The density and mean nearest-neighbour distance of crystals of two elements

Using SIESTA at the vdW-DF-cx level, the density and mean nearest-neighbour distance were worked out for 8 crystals of two elements, as the table shows. No calculation was needed for the mean atomic mass, which followed from each formula.

```
crystal   structure  mean atomic mass (u)  density (g/cm³)  mean nearest-neighbour distance (Å)
PdSe2          Pbca                    88             7.23                               2.5413
NiGe2          Cmce                    68             7.50                               2.4992
TaTe4        P4/mcc                   138             7.88                               2.9000
CuAg           R-3m                    86             9.83                               2.7061
TlF       CsCl type                   112            10.00                               2.8883
FePd3    Cu3Au type                    94            11.06                               2.7106
Cu2Ir         P-3m1                   106            14.00                               2.5484
NiPt         P4/mmm                   127            16.24                               2.6149
```

Among these crystals, TaTe4 had the largest mean nearest-neighbour distance, at 2.9000 Å, and NiGe2 the smallest, at 2.4992 Å. Broadly, the crystals with the higher mean atomic masses were also those with the larger mean nearest-neighbour distances. The tendency did not hold for Cu2Ir and CuAg. Although Cu2Ir had the higher mean atomic mass, 106 u against 86 u, its mean nearest-neighbour distance was smaller (2.5484 Å against 2.7061 Å). NiPt and FePd3 likewise went against the trend. With 127 u, NiPt had a higher mean atomic mass than FePd3 with 94 u, while the mean nearest-neighbour distance of NiPt, 2.6149 Å, was smaller than that of FePd3, 2.7106 Å.